Listed below are 12 point defects in crystals that contain hydrogen with their maximum shift of a host atom, defect formation energy and outward shift of the neighbours, calculated in MACE at the MACE-MPA-0+D3(BJ) level.

```
crystal   crystal structure                                                                 defect  max. shift of a host atom (Å)  defect formation energy (eV)  mean outward shift of neighbours (Å)
LiH                    R-3m  Li vacancy, −2.4% biaxial strain in the (111) plane, cell of 53 atoms                           0.11                         0.464                                  0.11
MgH2                   Pbcn                                            H vacancy, cell of 23 atoms                           0.05                         1.215                                  0.01
KPH2SO3                  Cm                                            H vacancy, cell of 31 atoms                           0.31                         1.574                                  0.19
ZnCdH4O4               P2/m                              H vacancy (site 2 of 2), cell of 29 atoms                           0.78                         1.836                                 -0.01
ZnH4SeN2               P2_1                                    Zn-on-Se antisite, cell of 32 atoms                           0.49                         3.144                                  0.09
CdH2O2                P-3m1    O vacancy, +1% biaxial strain in the (0001) plane, cell of 44 atoms                           1.14                         3.927                                 -1.14
CdGeH2O4                 Pm                                           Cd vacancy, cell of 31 atoms                           0.46                         3.939                                 -0.11
NaBH8O7                 P-1                              O vacancy (site 5 of 7), cell of 33 atoms                           1.18                         3.953                                 -1.15
LiH2BrO                Cmcm                             Li vacancy (2-fold site), cell of 39 atoms                           0.15                         4.035                                  0.14
Mg3H4O5               P-3m1                              O vacancy (site 2 of 3), cell of 47 atoms                           0.98                         4.539                                 -0.98
Mg4H2O5               P-3m1                              O vacancy (site 3 of 3), cell of 43 atoms                           0.02                         7.827                                  0.02
Al5HO8               P6_3mc                              O vacancy (site 4 of 4), cell of 27 atoms                           0.32                         8.079                                 -0.11
```

Crystals with a larger maximum shift of a host atom tend to have a smaller outward shift of the neighbours. Compared with the O vacancy in Mg4H2O5, the H vacancy in KPH2SO3 has a larger maximum shift of a host atom (0.31 Å against 0.02 Å) but an outward shift of the neighbours that is larger (0.19 Å against 0.02 Å). This pair runs against the tendency. Averaged over the 3 crystals that contain cadmium, the maximum shift of a host atom is 0.79 Å. For the remaining crystals it is 0.40 Å. The maximum shift of a host atom is largest for the O vacancy in NaBH8O7, at 1.18 Å, and smallest for the O vacancy in Mg4H2O5, at 0.02 Å.

Only neutral defects are considered. Atoms removed or added are exchanged with the pure elements.